Listed are 10 crystals of three elements. For each, bulk modulus, Poisson's ratio, density and mean nearest-neighbour distance were calculated with SevenNet-0+D3(BJ), using SevenNet.

```
crystal,structure,bulk modulus (GPa),Poisson's ratio,density (g/cm³),mean nearest-neighbour distance (Å)
Al4BiSb3,P-4m2,52.81,0.3593,4.736,2.68
Sn3Se5S,P3m1,40.20,0.3429,5.941,2.71
Zn5SeS4,Imm2,73.90,0.3287,4.411,2.34
ThCaBr6,Pmma,26.04,0.3202,5.414,2.97
MgTiO3,R3c,163.18,0.3096,3.878,1.90
GeSn2Se6,C2/m,24.35,0.3050,5.852,2.64
BaHfS3,cubic perovskite,74.83,0.3001,5.589,2.69
GaSBr,Pmmn,26.46,0.2433,4.285,2.44
Sr3Ca2O5,C2/m,89.13,0.2326,4.450,2.45
SiCO4,C222_1,53.22,0.0993,2.837,1.43
```

In most cases, the higher the density, the larger the mean nearest-neighbour distance. GeSn2Se6 and ThCaBr6 do not follow this tendency. The density of GeSn2Se6 is higher (5.852 g/cm³ vs. 5.414 g/cm³), yet its mean nearest-neighbour distance is smaller than that of ThCaBr6 (2.64 Å vs. 2.97 Å).

Among the crystals listed, density is highest for Sn3Se5S and lowest for SiCO4, with 5.941 g/cm³ and 2.837 g/cm³ respectively. The 3 crystals that contain oxygen have a mean density of 3.722 g/cm³. For the others, the mean is 5.175 g/cm³.